## Computed minimum direct gap and effective hole mass, crystals that contain silicon

Given: the minimum direct gap and effective hole mass of 11 crystals that contain silicon, as calculated with LDA in GPAW 26.7.0. Structures: relaxed with r2SCAN before the calculations reported here.

```
crystal	structure	minimum direct gap (eV)	hole mass (mₑ)
TiSi2O6	C2	4.3	2.77
ZrSi2GeO8	Cm	4.2	2.56
ZrSi2GeO8	P-1	2.5	1.62
HfSi2GeO8	P-1	2.7	1.56
SnSiO4	P-42_1m	2.1	1.49
TiSi2GeO8	P-1	1.6	1.48
ZrSi5C6	P3m1	1.0	0.89
ZrSiC2	R3m	1.0	0.79
Hf3Si5C8	P-4	0.4	0.79
Zr3Si5C8	P-4	0.3	0.71
TiSiC2	Pmc2_1	0.5	0.55
```

As a tendency, the minimum direct gap is larger where the effective hole mass is larger. The tendency does not hold for ZrSi2GeO8 (P-1) against HfSi2GeO8. With an effective hole mass of 1.62 mₑ against 1.56 mₑ, ZrSi2GeO8 (P-1) still has a minimum direct gap of 2.5 eV, which is smaller than the 2.7 eV of HfSi2GeO8. TiSi2O6 has the largest effective hole mass in the table, 2.77 mₑ. TiSiC2 has the smallest effective hole mass, 0.55 mₑ.